### Calculated densities of crystals that contain platinum

Calculations with LDA in GPAW provided the densities of the 9 crystals that contain platinum in the table. The column of mean atomic masses follows from the formulas and requires no calculation of the crystals.

```
crystal        structure  density (g/cm³)  mean atomic mass (u)
Na2PtC2            P-3m1             5.12                  53.0
HfPtS4              P2/m             7.28                  83.6
Pt4Si3Ge5          P-43m            10.06                 102.3
Ti2MnAl2FePt2      P-4m2            10.30                  81.3
PtTe2          CdI2 type            10.61                 150.1
Lu3YPt4Sb4         P-43m            11.86                 156.8
PtSi                Pnma            12.62                 111.6
PtGe               P2_13            14.15                 133.9
FePd3Pt4           P-4m2            16.99                 144.4
```

FePd3Pt4 has the highest density of all entries, 16.99 g/cm³, while Na2PtC2 has the lowest density, 5.12 g/cm³. A higher density is mostly accompanied by a higher mean atomic mass in this table. Compared with PtTe2, PtSi has a higher density (12.62 g/cm³ against 10.61 g/cm³) and nevertheless a lower mean atomic mass (111.6 u against 150.1 u). PtTe2 is the less dense of the two although its atoms are heavier, because its volume per atom is larger (23.497 Å³ against 14.681 Å³ for PtSi).